## Table of maximum atomic spin moment and gap between filled and empty levels for point defects in crystals that contain silicon

For 10 point defects in crystals that contain silicon, the table shows the maximum atomic spin moment and gap between filled and empty levels. These were obtained from LDA calculations in GPAW.

| crystal | crystal structure | defect | max. spin moment of an atom (μB) | gap between filled and empty levels (eV) |
|---|---|---|---|---|
| SiGeN2O | Cc | 25% Al | 0.08 | 0.000 |
| Ag2SiTeO6 | R3 | Bi-doped, cell of 40 atoms | 0.12 | 0.000 |
| Na4SiGeO6 | Cm | Na vacancy (site 2 of 4), cell of 23 atoms | 0.14 | 0.000 |
| Hf2SiSnO8 | I-4m2 | Bi-doped, cell of 48 atoms | 0.15 | 0.264 |
| Mg2SiSnN4 | I-4 | Mg vacancy (site 1 of 2), cell of 31 atoms | 0.17 | 0.093 |
| Si3Ge3N8 | R3 | N vacancy (next to 1 Ge and 2 Si), cell of 27 atoms | 0.18 | 0.000 |
| MgZnSi2O6 | R3 | Sb-doped, cell of 40 atoms | 0.21 | 0.000 |
| In2Si2O7 | C2/m | 4.76% N | 0.26 | 0.321 |
| TiSiN2O | P2_1 | N vacancy (next to 1 Si and 2 Ti), cell of 29 atoms | 0.34 | 0.221 |
| TaAlSi2O8 | I-4m2 | Si vacancy (site 2 of 2), cell of 23 atoms | 0.64 | 0.523 |

The 3 crystals that contain germanium have a mean gap between filled and empty levels of 0.000 eV. For the others, the mean is 0.203 eV. As a tendency, the gap between filled and empty levels is larger in crystals whose maximum atomic spin moment is larger. This does not hold for every pair. The tendency fails for Sb-doped MgZnSi2O6 and Bi-doped Hf2SiSnO8. Of the two, Sb-doped MgZnSi2O6 has the larger maximum atomic spin moment, with 0.21 μB against 0.15 μB. But the gap between filled and empty levels of Sb-doped MgZnSi2O6 is smaller: 0.000 eV against 0.264 eV.